# Elastic constant C44, isotopically pure lattice thermal conductivity at 300 K and transverse speed of sound of crystals of space group R3m

Below, the elastic constant C44, isotopically pure lattice thermal conductivity at 300 K and transverse speed of sound of 10 crystals of space group R3m are shown. These values were obtained from PBEsol calculations in Quantum ESPRESSO.

| crystal | C44 (GPa) | lattice thermal conductivity at 300 K, single isotopes (W/(m K)) | transverse speed of sound (km/s) |
|---|---|---|---|
| GeSiC2 | 109.17 | 234.5 | 5.75 |
| AlBP2 | 61.07 | 62.3 | 5.25 |
| AlBAsN | 71.38 | 133.1 | 4.94 |
| GaAlN2 | 95.02 | 160.9 | 4.85 |
| B2SbAs | 92.24 | 365.4 | 4.19 |
| ScAlN2 | 31.55 | 73.9 | 4.10 |
| AlBAs2 | 51.42 | 56.8 | 3.74 |
| KNbO3 | 35.99 | 7.8 | 3.15 |
| BaTiO3 | 43.81 | 5.5 | 3.10 |
| ScInN2 | 35.03 | 59.3 | 2.95 |

At the top of the range in isotopically pure lattice thermal conductivity at 300 K stands B2SbAs, with 365.4 W/(m K). At the bottom stands BaTiO3, with 5.5 W/(m K). The transverse speed of sound and the isotopically pure lattice thermal conductivity at 300 K tend to rise together. A higher transverse speed of sound is mostly found with a higher isotopically pure lattice thermal conductivity at 300 K.

Against this tendency, the isotopically pure lattice thermal conductivity at 300 K of AlBP2 (62.3 W/(m K)) is lower than that of B2SbAs (365.4 W/(m K)), although AlBP2 has a higher transverse speed of sound (5.25 km/s against 4.19 km/s). A mean isotopically pure lattice thermal conductivity at 300 K of 185.1 W/(m K) is obtained for the 3 crystals that contain arsenic. The remaining crystals give 86.3 W/(m K).